### Summary of formation energy, effective electron mass and effective hole mass for crystals that contain iodine

This memo covers 9 crystals that contain iodine. Their formation energy, effective electron mass and effective hole mass were calculated with CP2K 2026.2 using PBE, and the results are tabulated below.

```
crystal      structure  formation energy (eV/atom)  electron mass (mₑ)  hole mass (mₑ)
NaAg4I5           C2/m                       -0.55                0.17           0.556
Tl2SnPbI6       P4/mmm                       -0.65                0.14           0.082
Cs2TlPb3I9       P-3m1                       -1.02                0.17           0.147
Cs2LiPb3I9       P-3m1                       -1.03                0.17           0.150
Ba2IN             R-3m                       -1.09                0.57           1.701
Cs4Sn3PbI12         Pm                       -1.12                0.57           2.852
Cs4SnPb3I12       I4/m                       -1.17                0.18           0.208
CsPbI2Cl        P4/mmm                       -1.31                0.18           0.159
Ba2SI2            Ibam                       -2.00                0.34           2.495
```

Crystals whose effective electron mass is larger mostly show a lower formation energy. This does not hold for every pair. Ba2IN has the larger effective electron mass (0.57 mₑ against 0.18 mₑ for CsPbI2Cl), yet its formation energy is higher: -1.09 eV/atom against -1.31 eV/atom. At the top of the range for formation energy is NaAg4I5, with -0.55 eV/atom. At the bottom is Ba2SI2, with -2.00 eV/atom.